# How point defects in crystals that contain zinc compare in change in volume per atom and distance to the site's neighbours

Using MACE and MACE-MPA-0, we calculated the change in volume per atom and distance to the site's neighbours for 9 point defects in crystals that contain zinc, and the table shows the results.

<table>
<tr><th>crystal</th><th>crystal structure</th><th>defect</th><th>change in volume (%)</th><th>mean distance to neighbours (Å)</th></tr>
<tr><td>Zn3Al5</td><td>P2/m</td><td>16.7% Mg</td><td>2.429</td><td>2.889</td></tr>
<tr><td>TiZnPd2</td><td>P4/mmm</td><td>12.5% Mn</td><td>-0.114</td><td>2.759</td></tr>
<tr><td>Zn2Cd2SeS3</td><td>P3m1</td><td>16.7% P</td><td>-0.026</td><td>2.496</td></tr>
<tr><td>ZnHgSe2</td><td>R3m</td><td>14.3% Ga, −1% biaxial strain in the (0001) plane</td><td>-0.560</td><td>2.459</td></tr>
<tr><td>Mg5ZnO6</td><td>Amm2</td><td>10% Li</td><td>0.113</td><td>2.123</td></tr>
<tr><td>ZnSnO3</td><td>C2/m</td><td>16.7% Ga</td><td>-2.996</td><td>2.048</td></tr>
<tr><td>MgZn2O3</td><td>Cmc2_1</td><td>Ni-doped, cell of 24 atoms</td><td>-0.405</td><td>1.994</td></tr>
<tr><td>ZnSiO3</td><td>R32</td><td>12.5% Al</td><td>0.831</td><td>1.936</td></tr>
<tr><td>Zn2SiO4</td><td>I-42d</td><td>Ga-doped, cell of 28 atoms</td><td>2.282</td><td>1.858</td></tr>
</table>

Knowing the change in volume per atom of a crystal here tells you little about its distance to the site's neighbours. No crystal in the table exceeds the distance to the site's neighbours of Zn3Al5 with 16.7% Mg, at 2.889 Å, and none falls below that of Ga-doped Zn2SiO4, at 1.858 Å. Averaged over the 5 crystals that contain oxygen, the distance to the site's neighbours is 1.992 Å. Averaged over all the others, it is 2.651 Å.